This table reports calculated elastic constant C13 and lattice parameter a for 6 crystals of space group I-4 that contain sulfur. All values come from PET-OMAD-S calculations performed in UPET 0.3.1.

```
crystal     C13 (GPa)  a (Å)
ZrSnS4           11.5   5.77
HfSnS4           12.7   5.75
TiSnS4           14.1   5.56
GaCdSbS4         20.2   5.46
CuAg2PS4         63.2   5.54
ZnCuAgGeS4       64.8   5.33
```

- For most pairs of crystals in the table, the one with the higher elastic constant C13 has the smaller lattice parameter a.
- An exception is CuAg2PS4. Its elastic constant C13 (63.2 GPa) is higher than that of GaCdSbS4 (20.2 GPa), yet its lattice parameter a, 5.54 Å, is larger than the 5.46 Å of GaCdSbS4.
- Along the series TiSnS4 14.1 GPa, ZrSnS4 11.5 GPa, HfSnS4 12.7 GPa, in which one element moves down a group of the periodic table, the elastic constant C13 does not change in one direction throughout.
- The elastic constant C13 ranges from 11.5 GPa for ZrSnS4 to 64.8 GPa for ZnCuAgGeS4.
- Taking separately the 3 crystals that contain tin, one finds a mean elastic constant C13 of 12.8 GPa for them and of 49.4 GPa for the rest.